The table lists the volume per atom and Poisson's ratio of 10 crystals that contain tin, all calculated with MACE-MPA-0 in MACE.

| crystal | structure | volume per atom (Å³) | Poisson's ratio |
|---|---|---|---|
| ZrSi4Ge2SnO16 | Cm | 9.58 | 0.248 |
| Mn2GaCo4Sn | R-3m | 12.66 | 0.291 |
| ZrSi4Sn3S2O14 | Pm | 13.29 | 0.307 |
| HfSnO3 | cubic perovskite | 14.21 | 0.311 |
| Hf2Ge3SnO9 | P3m1 | 14.42 | 0.324 |
| InCu6Sn | P4/mmm | 14.42 | 0.342 |
| NbSnC2 | P-4m2 | 15.62 | 0.336 |
| LiAgPtSn | F-43m | 17.20 | 0.406 |
| GeSn6C5 | P31m | 18.10 | 0.326 |
| CoNiSn4 | P4/mmm | 20.21 | 0.316 |

Crystals with a larger volume per atom tend to have a higher Poisson's ratio as well. CoNiSn4 and InCu6Sn run against this trend: CoNiSn4 has the larger volume per atom (20.21 Å³ against 14.42 Å³), yet its Poisson's ratio is lower, 0.316 against 0.342. A mean Poisson's ratio of 0.297 characterizes the 4 crystals that contain oxygen, while the remaining crystals average 0.336.